The following table brings together 12 crystals of space group P4/mmm that contain lead, with elastic constant C12 and Young's modulus for each, as calculated with PET-OMat-S in the program UPET 0.3.1.

| crystal | C12 (GPa) | Young's modulus (GPa) |
|---|---|---|
| TiVPb2O6 | 105.78 | 151.2 |
| TaFePb2O6 | 100.96 | 201.7 |
| SnPbSeO2 | 93.84 | 116.0 |
| BaFe2PbO6 | 92.44 | 174.7 |
| CaFe2PbO6 | 86.06 | 191.8 |
| SrFe2PbO6 | 84.55 | 191.7 |
| SnPb3Te2S2 | 50.03 | 57.5 |
| Al7Pb | 45.01 | 44.1 |
| YPbBi2 | 33.24 | 35.8 |
| Cs2CdPbBr2Cl4 | 22.27 | 25.9 |
| Cs2HgPbBr6 | 8.04 | 21.4 |
| Mn6GePb | 7.65 | 150.9 |

- Of all the crystals listed, TiVPb2O6 has the highest elastic constant C12, namely 105.78 GPa, and Mn6GePb the lowest, namely 7.65 GPa.
- Broadly speaking, a higher Young's modulus goes hand in hand with a higher elastic constant C12 in this table.
- The trend does not always hold. CaFe2PbO6 has a higher Young's modulus than TiVPb2O6 (191.8 GPa against 151.2 GPa), yet its elastic constant C12 is lower: 86.06 GPa compared with 105.78 GPa.
- A mean elastic constant C12 of 93.94 GPa for the 6 crystals that contain oxygen stands against 27.71 GPa for all the others.
- With a Young's modulus of 151.2 GPa for TiVPb2O6 and 150.9 GPa for Mn6GePb, the two crystals are nearly matched, but their elastic constant C12 is not, at 105.78 GPa and 7.65 GPa.
- Replacing a single element with the next one down its group does not change the elastic constant C12 in one consistent direction: CaFe2PbO6 86.06 GPa, SrFe2PbO6 84.55 GPa, BaFe2PbO6 92.44 GPa.